## Computed maximum atomic spin moment, density of states near the Fermi level and work function for films with (11-20) faces

The table below lists the maximum atomic spin moment, density of states near the Fermi level and work function of 10 films with (11-20) faces, all calculated with LDA in SIESTA. For the record, PBE was used to relax the crystal structures before these values were calculated.

```
crystal	crystal structure	film	max. spin moment of an atom (μB)	DOS within 0.2 eV of the Fermi level (states/eV per atom)	work function (eV)
Ni2Pd(11-20)	–	8 Å, Pd at the surface	0.80	1.99	5.053
CoPd(11-20)	R-3m	5.4 Å	2.04	1.37	4.765
MnAlNi(11-20)	P6_3/mmc	8.3 Å	3.33	0.93	4.762
FeNiPt(11-20)	P3m1	4.0 Å	3.05	1.24	4.709
Co2Pd(11-20)	CdI2 type	3.9 Å	1.96	1.30	4.580
FePd(11-20)	R-3m	5.4 Å	3.15	0.92	4.537
Ni(11-20)	–	8 Å, Ni at the surface	0.76	1.91	4.433
Ni2Cu(11-20)	CdI2 type	5.0 Å	0.63	1.84	4.388
CoNi2(11-20)	–	8 Å, Co at the surface	1.87	1.68	4.321
FeNi2(11-20)	–	8 Å, Fe at the surface	3.06	1.45	3.784
```

The largest maximum atomic spin moment in the table belongs to MnAlNi(11-20) (3.33 μB). The smallest maximum atomic spin moment belongs to Ni2Cu(11-20) (0.63 μB). On the whole, density of states near the Fermi level and maximum atomic spin moment pull in opposite directions here: where the density of states near the Fermi level is higher, the maximum atomic spin moment is usually smaller. Exceptions exist. For Ni2Pd(11-20), the density of states near the Fermi level is 1.99 states/eV per atom and the maximum atomic spin moment 0.80 μB, for Ni2Cu(11-20) they are 1.84 states/eV per atom and 0.63 μB, so the density of states near the Fermi level of Ni2Pd(11-20) is higher while its maximum atomic spin moment is larger. Splitting the table, the 3 entries that contain iron come out at a mean maximum atomic spin moment of 3.09 μB, compared with 1.63 μB for the remainder.